Crystals of space group P6_3/mmc that contain oxygen and their calculated band gap and mean nearest-neighbour distance

All band gap and mean nearest-neighbour distance values for the 13 crystals of space group P6_3/mmc that contain oxygen below were calculated in SIESTA at the WC level.

```
crystal	band gap (eV)	mean nearest-neighbour distance (Å)
SiO2	5.9	1.62
MgO	3.1	2.03
LaAgO2	2.9	2.13
YCuO2	2.7	1.93
CuScO2	2.4	1.90
ScInO3	2.2	2.08
AlInO3	2.1	1.95
AlCuO2	2.0	1.87
LiNbO2	1.6	2.12
AlAgO2	1.5	1.97
GaAgO2	0.6	2.03
InCuO2	0.2	1.92
InAgO2	0.2	2.11
```

Within this set, knowing the mean nearest-neighbour distance of a crystal says little about its band gap. YCuO2 and InCuO2 nearly match in mean nearest-neighbour distance, at 1.93 Å and 1.92 Å, but not in band gap, where they give 2.7 eV and 0.2 eV. A mean band gap of 1.2 eV is found for the 4 crystals that contain indium, against 2.5 eV for all other entries. The band gap decreases step by step along the series AlAgO2 1.5 eV, GaAgO2 0.6 eV, InAgO2 0.2 eV.